This table covers 11 crystals of space group C2/m. For each one it gives the volume per atom and minimum direct gap. We calculated these with PBE, using VASP.

| crystal | volume per atom (Å³) | minimum direct gap (eV) |
|---|---|---|
| Na5LiF6 | 12.204 | 6.3 |
| NbCuO3 | 15.710 | 1.1 |
| Y2Cl3 | 27.473 | 0.8 |
| MgH4Cl2O2 | 13.559 | 5.4 |
| InAu7O4 | 19.265 | 0.6 |
| Li5NbO5 | 9.889 | 3.2 |
| Sr2TiSnO6 | 12.987 | 2.8 |
| YInN2 | 13.973 | 0.5 |
| MgBiSbSe4 | 28.233 | 1.1 |
| Y4NbBi2SbO14 | 14.124 | 2.2 |
| ScIn2Cu3O6 | 13.912 | 1.3 |

There is a trend in the table. Crystals with a larger volume per atom tend to have a smaller minimum direct gap. The trend does not hold for MgBiSbSe4 and YInN2. MgBiSbSe4 has a volume per atom of 28.233 Å³ and YInN2 one of 13.973 Å³. Still, the minimum direct gap of MgBiSbSe4 is larger: 1.1 eV against 0.5 eV. The largest volume per atom belongs to MgBiSbSe4, with 28.233 Å³. The smallest volume per atom belongs to Li5NbO5, with 9.889 Å³. These results say nothing about whether the crystals can be made. Some of them exist only on paper.